## Lattice parameter c, Fermi velocity and mean nearest-neighbour distance of crystals of the NiAs type

Calculations with TPSS in VASP yielded the lattice parameter c, Fermi velocity and mean nearest-neighbour distance of 13 crystals of the NiAs type, which are listed below.

\begin{tabular}{lrrr}
\hline
crystal & c (Å) & mean Fermi velocity (×10⁵ m/s) & mean nearest-neighbour distance (Å) \\
\hline
AgPt & 9.5152 & 8.51 & 2.79 \\
AlSb & 6.5216 & 7.30 & 2.86 \\
GaP & 6.1064 & 7.26 & 2.58 \\
BiSb & 7.8629 & 6.58 & 3.20 \\
LiBi & 5.3871 & 6.33 & 2.80 \\
NiBi & 5.1791 & 6.26 & 2.65 \\
TaS & 6.8080 & 6.12 & 2.53 \\
NiAs & 4.9994 & 5.94 & 2.43 \\
NbN & 5.9209 & 4.47 & 2.25 \\
NbC & 5.6016 & 4.24 & 2.30 \\
NiSe & 5.1990 & 4.12 & 2.49 \\
NbAs & 7.0941 & 2.98 & 2.64 \\
TiS & 6.4981 & 2.67 & 2.48 \\
\hline
\end{tabular}

The data suggest that the mean nearest-neighbour distance is generally larger in crystals whose Fermi velocity is higher. Not all crystals follow this pattern. The Fermi velocity is higher for NiAs (5.94 ×10⁵ m/s) than for NbAs (2.98 ×10⁵ m/s), whereas the mean nearest-neighbour distance of NiAs (2.43 Å) is smaller than that of NbAs (2.64 Å).